Listed here are maximum shift of a host atom, defect formation energy and maximum gap near the Fermi level for 16 point defects in crystals that contain selenium. They were obtained from calculations with VASP at the PBE+D3(BJ) level.

| crystal | crystal structure | defect | max. shift of a host atom (Å) | defect formation energy (eV) | max. gap near the Fermi level (eV) |
|---|---|---|---|---|---|
| HfSeS | P3m1 | S interstitial, cell of 28 atoms | 1.05 | 1.47 | 0.63 |
| W2Mo2SeS7 | Pm | S-on-Mo antisite (next to 6 S), cell of 24 atoms | 0.06 | 5.83 | 0.34 |
| WTeSe | P-6m2 | Se-on-W antisite (next to 6 Se), cell of 24 atoms | 0.16 | 3.98 | 0.26 |
| WMoSeS3 | P3m1 | S-on-Se antisite, cell of 24 atoms | 0.02 | -0.56 | 0.79 |
| WSeS | P-3m1 | Se vacancy (site 2 of 2), cell of 35 atoms | 0.09 | 2.80 | 0.84 |
| Mo2SeS3 | Pmn2_1 | Se vacancy, cell of 23 atoms | 0.05 | 2.79 | 0.29 |
| BiSb3Te4Se2 | Pm | Sb vacancy (site 2 of 3), cell of 29 atoms | 0.18 | 1.84 | 0.29 |
| Mo4Se3S5 | P3m1 | Se vacancy (site 2 of 3), cell of 35 atoms | 0.03 | 2.73 | 0.25 |
| Sn2SeS3 | P3m1 | S-on-Se antisite (site 1 of 2), cell of 36 atoms | 0.03 | -0.31 | 0.64 |
| GaIn3Se4 | P3m1 | In vacancy (site 1 of 3), cell of 31 atoms | 1.36 | 2.54 | 0.23 |
| WSe2 | P6_3/mmc | Se interstitial, cell of 25 atoms | 1.70 | 4.73 | 0.46 |
| In4TeSeS2 | P3m1 | In vacancy (site 1 of 4), cell of 31 atoms | 2.61 | 1.28 | 0.44 |
| In2SeS | R3m | Se vacancy, cell of 27 atoms | 0.37 | 1.93 | 0.86 |
| WMo3Se3S5 | P3m1 | Se vacancy (site 2 of 3), cell of 35 atoms | 0.03 | 2.76 | 0.31 |
| Mg3H4Se5 | P-3m1 | Cu interstitial, cell of 37 atoms | 1.62 | 1.98 | 1.20 |
| Hf2Pt2SeS7 | Cm | Hf interstitial, cell of 25 atoms | 1.79 | -2.13 | 0.26 |

Of the crystals listed, the S-on-Mo antisite in W2Mo2SeS7 has the highest defect formation energy, at 5.83 eV, and the Hf interstitial in Hf2Pt2SeS7 the lowest, at -2.13 eV. No clear relation between the defect formation energy and the maximum gap near the Fermi level is apparent in this table. The defect formation energy of the Se vacancy in WSeS (2.80 eV) is close to that of the Se vacancy in Mo2SeS3 (2.79 eV), while their maximum gaps near the Fermi level differ markedly: 0.84 eV against 0.29 eV. Energies are for neutral defects, with the pure elements as the source and sink of exchanged atoms.